For 7 crystals of space group R3 that contain oxygen, the density, lattice parameter a and band gap were determined by calculation. The method was PBEsol and the code was SIESTA. The column for mean atomic mass is taken from the formula and is not a result of the calculations.

| crystal | density (g/cm³) | a (Å) | mean atomic mass (u) | band gap (eV) |
|---|---|---|---|---|
| MgZnSi2O6 | 4.5 | 4.772 | 24.18 | 4.7 |
| InCuSi2O6 | 5.5 | 4.831 | 33.05 | 0.3 |
| ScAl2GaO6 | 4.5 | 4.979 | 26.46 | 4.3 |
| GaCuSiSnO6 | 6.1 | 5.142 | 37.61 | 0.0 |
| GaCuSn2O6 | 6.7 | 5.373 | 46.67 | 0.0 |
| Cd2WGeO6 | 7.1 | 5.489 | 57.73 | 1.5 |
| MnFeBi2O6 | 8.9 | 5.525 | 62.47 | 0.0 |

In broad terms, the band gap tends to be smaller where the mean atomic mass is higher. Cd2WGeO6 and GaCuSiSnO6 run counter to this tendency. The mean atomic mass of Cd2WGeO6 (57.73 u) exceeds that of GaCuSiSnO6 (37.61 u), whereas the band gap of Cd2WGeO6 (1.5 eV) is larger than that of GaCuSiSnO6 (0.0 eV). The 3 crystals that contain copper have a mean band gap of 0.1 eV, compared with 2.6 eV for the remainder.